Computed distance to the site's neighbours, substitution energy and change in volume per atom for a set of arsenic-doped crystals

Listed in this table are 8 arsenic-doped crystals, together with their distance to the site's neighbours, substitution energy and change in volume per atom. All values were calculated with PET-OMAD-S using UPET 0.3.1.

```
crystal	crystal structure	defect	mean distance to neighbours (Å)	substitution energy (eV)	change in volume (%)
Sn3PbTe4	Pm-3m	As-doped, cell of 32 atoms	2.97	0.8	-1.729
Cu3N	ReO3 type	As-doped, cell of 32 atoms	2.41	0.9	0.020
PbS	rock salt	As-doped, cell of 32 atoms	2.93	1.4	0.166
Si	Ia-3	As-doped, cell of 32 atoms	2.44	0.3	0.452
Pb3Se2S	I4/mmm	As-doped, cell of 30 atoms	2.94	1.2	-0.576
ZnS	wurtzite	As-doped, cell of 36 atoms	2.35	2.4	1.147
SiGe	I-4m2	As-doped, −0.8% biaxial strain in the (001) plane, cell of 30 atoms	2.45	0.4	0.162
Ge4Sn	R3m	As-doped, cell of 30 atoms	2.50	0.1	-0.992
```

The values of change in volume per atom lie between -1.729 %, found for As-doped Sn3PbTe4, and 1.147 %, found for As-doped ZnS. The change in volume per atom generally decreases as the distance to the site's neighbours increases. Where the distance to the site's neighbours is larger, the change in volume per atom is for the most part smaller. An exception is found in As-doped PbS and As-doped Cu3N. The distance to the site's neighbours of As-doped PbS is larger (2.93 Å against 2.41 Å), but its change in volume per atom, at 0.166 %, is larger than that of As-doped Cu3N, at 0.020 %. Averaged over the 3 crystals that contain lead, the change in volume per atom amounts to -0.713 %. For the others, the average is 0.158 %.

The energies given here are for neutral defects and assume exchange of atoms with the pure elements.